**Surface energy and mean nearest-neighbour distance of films with (100) faces from calculation**

Using MACE with MACE-MPA-0, we calculated the surface energy and mean nearest-neighbour distance of 11 films with (100) faces, and the results are collected in the table.

```
crystal         crystal structure    film  surface energy (J/m²)  mean nearest-neighbour distance (Å)
BaPdSiGe2(100)               I4mm   6.8 Å                    0.6                                 2.71
Al3InAs4(100)              I4/mmm   8.1 Å                    0.3                                 2.59
WMoSi4(100)                  C2/m  11.8 Å                    2.2                                 2.58
Co6Ir(100)                   C2/m   8.2 Å                    2.3                                 2.44
CuBiTeO(100)               P4/nmm   6.0 Å                    0.3                                 2.40
AlGa4As4P(100)               Imm2   4.0 Å                    0.6                                 2.40
V2CoRuSi2(100)             Pmn2_1   5.5 Å                    2.5                                 2.33
CoP(100)                     Pnma   7.5 Å                    2.1                                 2.21
Hf4N3(100)                 I4/mmm   9.0 Å                    1.6                                 2.20
VRuN(100)                   I-4m2   6.1 Å                    1.4                                 1.97
Si2CN4(100)                  Aea2  13.8 Å                    1.2                                 1.49
```

At 2.71 Å, the mean nearest-neighbour distance of BaPdSiGe2(100) is the largest listed. Si2CN4(100) sits at the other end with 1.49 Å. Here, surface energy and mean nearest-neighbour distance show no consistent connection.